For 10 crystals of space group P3m1 that contain oxygen, formation energy and effective electron mass were calculated with PBEsol in ABINIT and are given in the table. Unlike the other columns, the mean atomic mass followed directly from the formula.

```
crystal,formation energy (eV/atom),mean atomic mass (u),electron mass (mₑ)
La2YAlO6,-3.10,49,0.615
LuScO3,-3.54,54,0.981
YInO3,-2.52,50,0.304
MgZnO2,-2.07,30,0.254
Mg4SiSnO8,-2.47,27,0.418
YScO3,-3.56,36,0.948
La2LuYO6,-3.48,64,1.054
LaScO3,-3.41,46,1.025
MgZn2O3,-1.87,34,0.211
LuYO3,-3.58,62,0.790
```

At the top of the range in formation energy stood MgZn2O3 with -1.87 eV/atom, and at the bottom LuYO3 with -3.58 eV/atom. A tendency showed between effective electron mass and formation energy: as one rose, the other mostly fell.

Against this tendency, La2LuYO6 had a larger effective electron mass than LuYO3 (1.054 mₑ and 0.790 mₑ) but a higher formation energy (-3.48 eV/atom and -3.58 eV/atom). The tendency also failed for LaScO3 compared with YScO3: the effective electron mass was 1.025 mₑ for LaScO3 and 0.948 mₑ for YScO3, so LaScO3 had the larger effective electron mass, but the formation energy of LaScO3 (-3.41 eV/atom) was higher than that of YScO3 (-3.56 eV/atom). The 3 crystals that contain magnesium had a mean formation energy of -2.14 eV/atom, the others one of -3.31 eV/atom. These results say nothing about whether each crystal can be made. Some of them exist only on paper.